The Grüneisen parameter, basal-plane thermal expansion coefficient at 300 K and Debye temperature of 10 crystals that contain boron have been calculated with PBEsol, using VASP 6.6.1. The results are collected in the following table.

| crystal | structure | Grüneisen parameter at 300 K | basal-plane thermal expansion coefficient at 300 K (×10⁻⁶/K) | elastic Debye temperature (K) |
|---|---|---|---|---|
| Ga2BAs3 | P3m1 | 0.79 | 6.7 | 385 |
| Al2BAs3 | P3m1 | 0.62 | 5.8 | 417 |
| AlB2As3 | I-4m2 | 0.73 | 4.1 | 524 |
| CaGeBH | P3m1 | 1.13 | 8.3 | 577 |
| Al2BP3 | P3m1 | 0.55 | 5.0 | 598 |
| OsB2 | P6_3/mmc | 1.35 | 4.1 | 613 |
| GaBP2 | P-4m2 | 0.72 | 4.0 | 619 |
| AlBP2 | P-4m2 | 0.60 | 3.4 | 701 |
| AlBAsN | R3m | 0.80 | 4.3 | 702 |
| AlB2N3 | P3m1 | 1.00 | 3.9 | 1267 |

A tendency is seen for the Debye temperature to fall as the basal-plane thermal expansion coefficient at 300 K rises: a larger basal-plane thermal expansion coefficient at 300 K mostly goes with a lower Debye temperature. Against the trend, a larger basal-plane thermal expansion coefficient at 300 K is found for CaGeBH than for Al2BAs3 (8.3 ×10⁻⁶/K and 5.8 ×10⁻⁶/K), whereas the Debye temperature of CaGeBH is higher: 577 K, compared with 417 K.